# Density, mean nearest-neighbour distance and band gap of crystals of space group R-3c

The table lists the density, mean nearest-neighbour distance and band gap of 11 crystals of space group R-3c, calculated with optB88-vdW in SIESTA. No calculation is needed for the mean atomic mass, which follows from the formula.

| crystal | mean atomic mass (u) | density (g/cm³) | mean nearest-neighbour distance (Å) | band gap (eV) |
|---|---|---|---|---|
| Rh2O3 | 50.8 | 7.738 | 2.0511 | 0.57 |
| LaScO3 | 46.4 | 5.734 | 2.1534 | 4.02 |
| YAlO3 | 32.8 | 5.237 | 1.9778 | 5.04 |
| InF3 | 43.0 | 5.145 | 2.1095 | 3.81 |
| GaF3 | 31.7 | 4.651 | 1.9266 | 4.64 |
| ZnCO3 | 25.1 | 4.345 | 1.4726 | 3.76 |
| Al2O3 | 20.4 | 3.828 | 1.8773 | 5.83 |
| Sr3As2 | 82.5 | 3.697 | 3.0737 | 0.98 |
| AlF3 | 21.0 | 3.320 | 1.8322 | 7.83 |
| MgCO3 | 16.9 | 2.953 | 1.4691 | 4.92 |
| CaCO3 | 20.0 | 2.689 | 1.5205 | 4.96 |

Crystals with a higher mean atomic mass mostly have a smaller band gap. Compare AlF3 and MgCO3: the mean atomic mass is 21.0 u for AlF3 and 16.9 u for MgCO3, while the band gap is 7.83 eV and 4.92 eV. So the crystal with the higher mean atomic mass here has the larger band gap. Of all entries, AlF3 has the largest band gap (7.83 eV) and Rh2O3 the smallest (0.57 eV).